Crystals that contain phosphorus compared by density and volume per atom

The density and volume per atom of 12 crystals that contain phosphorus were calculated with PBE, using VASP 6.6.1, and are collected in the table. The mean atomic mass needs no calculation beyond the formula itself.

<table>
<tr><th>crystal</th><th>density (g/cm³)</th><th>volume per atom (Å³)</th><th>mean atomic mass (u)</th></tr>
<tr><td>YTaP2 (P2_1/m)</td><td>7.051</td><td>19.5</td><td>83.0</td></tr>
<tr><td>NbP (CsCl type)</td><td>6.852</td><td>15.0</td><td>61.9</td></tr>
<tr><td>In2BiP (P3m1)</td><td>5.922</td><td>32.9</td><td>117.4</td></tr>
<tr><td>Sn3P2 (R-3m)</td><td>5.674</td><td>24.5</td><td>83.6</td></tr>
<tr><td>GaIn2P3 (P-4m2)</td><td>5.475</td><td>19.8</td><td>65.4</td></tr>
<tr><td>Ga4P3N (Amm2)</td><td>4.343</td><td>18.4</td><td>48.2</td></tr>
<tr><td>BaIn3P3 (Pm-3m)</td><td>4.313</td><td>31.6</td><td>82.1</td></tr>
<tr><td>Ga5InP6 (Pm)</td><td>4.129</td><td>21.8</td><td>54.1</td></tr>
<tr><td>PdB3P (Pm-3m)</td><td>4.093</td><td>13.8</td><td>34.0</td></tr>
<tr><td>VBe2P3 (P-3m1)</td><td>3.506</td><td>12.8</td><td>27.0</td></tr>
<tr><td>LiGe2P3 (P6/mmm)</td><td>3.265</td><td>20.8</td><td>40.9</td></tr>
<tr><td>Si4P (Im-3m)</td><td>2.806</td><td>17.0</td><td>28.7</td></tr>
</table>

In2BiP has the largest volume per atom in the table (32.9 Å³) and VBe2P3 the smallest (12.8 Å³). There is a general tendency for the volume per atom to increase with the mean atomic mass. Compare YTaP2 with Ga5InP6: the mean atomic mass is 83.0 u and 54.1 u respectively, so YTaP2 has the higher mean atomic mass, yet its volume per atom is smaller (19.5 Å³ against 21.8 Å³). The 4 crystals that contain indium have a mean volume per atom of 26.5 Å³. The others average 17.7 Å³.